### Crystals of space group I4/mmm that contain oxygen compared by lattice parameter a, density and minimum direct gap

Using CP2K 2026.2 with PBE+D3, we calculated the lattice parameter a, density and minimum direct gap of 6 crystals of space group I4/mmm that contain oxygen. Here are the numbers. The mean atomic mass column is derived from the formula alone and is not part of the computed results.

```json
[
  {"crystal": "Ca5S4O", "a (Å)": 3.9511, "mean atomic mass (u)": 34.46, "density (g/cm³)": 2.7, "minimum direct gap (eV)": 2.4},
  {"crystal": "Ca5Se4O", "a (Å)": 4.1131, "mean atomic mass (u)": 53.23, "density (g/cm³)": 3.7, "minimum direct gap (eV)": 2.0},
  {"crystal": "Na2HgO2", "a (Å)": 3.4394, "mean atomic mass (u)": 55.71, "density (g/cm³)": 5.8, "minimum direct gap (eV)": 1.8},
  {"crystal": "Bi2SO2", "a (Å)": 3.8788, "mean atomic mass (u)": 96.40, "density (g/cm³)": 8.8, "minimum direct gap (eV)": 1.5},
  {"crystal": "Sr4P2O", "a (Å)": 4.8256, "mean atomic mass (u)": 61.20, "density (g/cm³)": 3.8, "minimum direct gap (eV)": 1.3},
  {"crystal": "Ca5Te4O", "a (Å)": 4.3854, "mean atomic mass (u)": 72.68, "density (g/cm³)": 4.2, "minimum direct gap (eV)": 1.2}
]
```

Looking at the density, Bi2SO2 comes out on top with 8.8 g/cm³, and Ca5S4O comes last with 2.7 g/cm³. The density and the mean atomic mass mostly move together here. A crystal with a higher density usually also has a higher mean atomic mass.

One exception is Na2HgO2 compared with Sr4P2O: Na2HgO2 has the higher density of the two (5.8 g/cm³ against 3.8 g/cm³), yet its mean atomic mass is lower (55.71 u against 61.20 u). Sr4P2O has the heavier atoms but still the lower density, since they are spread over 26.47 Å³ per atom, compared with 15.96 Å³ in Na2HgO2. On average, the density is 3.5 g/cm³ for the 3 crystals that contain calcium and 6.1 g/cm³ for all others. Going down the group in the series Ca5S4O 2.7 g/cm³, Ca5Se4O 3.7 g/cm³, Ca5Te4O 4.2 g/cm³, the density increases at every step.